### Crystals that contain sulfur, calculated shear modulus, longitudinal speed of sound and formation energy

This table holds calculated shear modulus, longitudinal speed of sound and formation energy for 17 crystals that contain sulfur. The method was PBEsol, and the program was the unnamed code. Calculations of this kind do not show whether all of these crystals can be made. Some of them exist only on paper.

| crystal | structure | shear modulus (GPa) | longitudinal speed of sound (km/s) | formation energy (eV/atom) |
|---|---|---|---|---|
| Cd3Hg2SeS4 | I-4m2 | 16.24 | 3.6 | −0.46 |
| BaTiS4 | C2/c | 12.54 | 4.0 | −1.36 |
| Zn6Se5S | R3 | 29.03 | 4.5 | −0.69 |
| AgBS2 | I-42d | 24.68 | 5.3 | −0.30 |
| ScNbS4 | I-4 | 5.26 | 2.5 | −1.05 |
| KMg2GaS4 | I-42m | 16.58 | 4.9 | −1.18 |
| Sn4Se5S3 | Cm | 23.23 | 3.6 | −0.38 |
| Al2S3 | R-3c | 56.23 | 7.8 | −1.11 |
| Cd6Te3SeS2 | P31m | 14.16 | 3.4 | −0.46 |
| Li2Ga2SeS3 | C2 | 20.47 | 4.6 | −1.01 |
| La4SeS3 | Pm-3m | 42.17 | 4.9 | −2.19 |
| Ti2Ni3S2 | R-3m | 60.38 | 6.1 | −0.53 |
| Pb2BiSb3S6O6 | P1 | 23.92 | 3.9 | −0.69 |
| In2TeS | Pmn2_1 | 17.24 | 3.0 | −0.36 |
| YScAg2S4 | Cmm2 | 35.73 | 4.9 | −1.32 |
| CdHgSeS | Pmm2 | 15.19 | 3.4 | −0.40 |
| In2TeS2 | Cc | 13.33 | 2.9 | −0.43 |

In most cases, where the longitudinal speed of sound is higher, the shear modulus is higher. The trend fails for BaTiS4 against In2TeS. Longitudinal speed of sound: 4.0 km/s and 3.0 km/s. Shear modulus: 12.54 GPa and 17.24 GPa. The shear modulus of BaTiS4 is lower despite the higher longitudinal speed of sound.